## Calculated volumes per atom of crystals of two elements

The table below gives calculated volumes per atom for 9 crystals of two elements, obtained with PW91 as implemented in VASP. Mean atomic mass depends only on the formula, so it is listed as given rather than computed.

| crystal | structure | mean atomic mass (u) | volume per atom (Å³) |
|---|---|---|---|
| MgO2 | Pa-3 | 18.77 | 9.69 |
| MnF2 | P4_2/mnm | 30.98 | 13.57 |
| TiPd | P4/mmm | 77.14 | 15.62 |
| TaP | I4_1md | 105.96 | 15.98 |
| BaO2 | I4/mmm | 56.44 | 17.29 |
| IrSn2 | fluorite | 143.21 | 22.29 |
| In2Au | antifluorite | 142.20 | 25.20 |
| SnSe2 | CdI2 type | 92.22 | 29.44 |
| GaSb | zinc blende | 95.74 | 30.00 |

Across the set, volume per atom ranges from 9.69 Å³ for MgO2 to 30.00 Å³ for GaSb. On the whole, mean atomic mass and volume per atom rise together: where the mean atomic mass is higher, the volume per atom tends to be larger as well. One counter-example is IrSn2, whose mean atomic mass of 143.21 u is higher than the 95.74 u of GaSb. Even so, its volume per atom is smaller, at 22.29 Å³ compared with 30.00 Å³.